This table collects calculated Fermi velocity and formation energy for 12 crystals that contain iron. The calculations were carried out in Quantum ESPRESSO with PBEsol.

```
crystal,structure,mean Fermi velocity (×10⁵ m/s),formation energy (eV/atom)
AlFeMo,I4mm,2.938,-0.222
FeNi3,C2/m,2.576,-0.034
FeCo2Ni,I-4m2,3.233,-0.018
FeCo2Ni,P3m1,3.151,0.016
FeCoPdRh,Pmmm,3.226,0.024
MnFeNiPt,P3m1,2.764,0.036
CrFe3,P-6m2,2.726,0.070
FeCo,R-3m,2.907,0.073
FeNi2Rh,F-43m,1.750,0.079
Mn2FeNi,P4/mmm,2.311,0.099
FeCoNi2,Heusler,1.949,0.132
Fe2AsI,R3m,2.234,0.182
```

Fe2AsI comes out with the highest formation energy in the table, 0.182 eV/atom, whilst AlFeMo has the lowest formation energy, −0.222 eV/atom. On the whole, crystals with a higher Fermi velocity have a lower formation energy, although the pattern is not perfect.

FeCoPdRh goes against this. Its Fermi velocity is higher than that of FeNi3 (3.226 ×10⁵ m/s against 2.576 ×10⁵ m/s), yet its formation energy is higher (0.024 eV/atom against −0.034 eV/atom). Likewise, FeCo2Ni (I-4m2) has a higher Fermi velocity than AlFeMo (3.233 ×10⁵ m/s and 2.938 ×10⁵ m/s respectively), but the formation energy of FeCo2Ni (I-4m2) is higher, with −0.018 eV/atom against −0.222 eV/atom. With nearly equal Fermi velocity, 2.938 ×10⁵ m/s for AlFeMo and 2.907 ×10⁵ m/s for FeCo, the two crystals still have a clearly different formation energy, −0.222 eV/atom and 0.073 eV/atom.